Below are calculated minimum direct gap, electron affinity and ionisation energy for 8 films with (11-20) faces. Method: HSE03, program: VASP 6.6.1. These runs start from structures that PBE had already relaxed.

```
crystal          crystal structure                     film  minimum direct gap (eV)  electron affinity (eV)  ionisation energy (eV)
Al5As2P3(11-20)                R3m                    5.9 Å                      0.8                    5.00                    5.80
In2AsP(11-20)                 P3m1                   10.7 Å                      1.4                    3.98                    5.42
Sc2CS(11-20)                  P3m1                    5.7 Å                      1.5                    2.20                    3.66
AlInP2(11-20)                    –    8 Å, P at the surface                      2.3                    3.86                    5.85
AlBN2(11-20)                   R3m                    7.2 Å                      2.9                    2.74                    5.51
BaCeO2F2(11-20)                R3m                    4.1 Å                      3.6                    2.31                    5.92
BeSe(11-20)                      –  11 Å, Se at the surface                      3.8                    2.71                    6.53
RbAsF6(11-20)                  R-3                    3.9 Å                      7.5                    3.34                   10.79
```

On the whole, minimum direct gap goes up with ionisation energy: where the ionisation energy is higher, the minimum direct gap tends to be larger too. This does not hold for Al5As2P3(11-20) and Sc2CS(11-20), though: the ionisation energy of Al5As2P3(11-20) is higher (5.80 eV compared with 3.66 eV), yet its minimum direct gap is smaller than that of Sc2CS(11-20) (0.8 eV compared with 1.5 eV). The largest minimum direct gap belongs to RbAsF6(11-20) (7.5 eV), the smallest to Al5As2P3(11-20) (0.8 eV).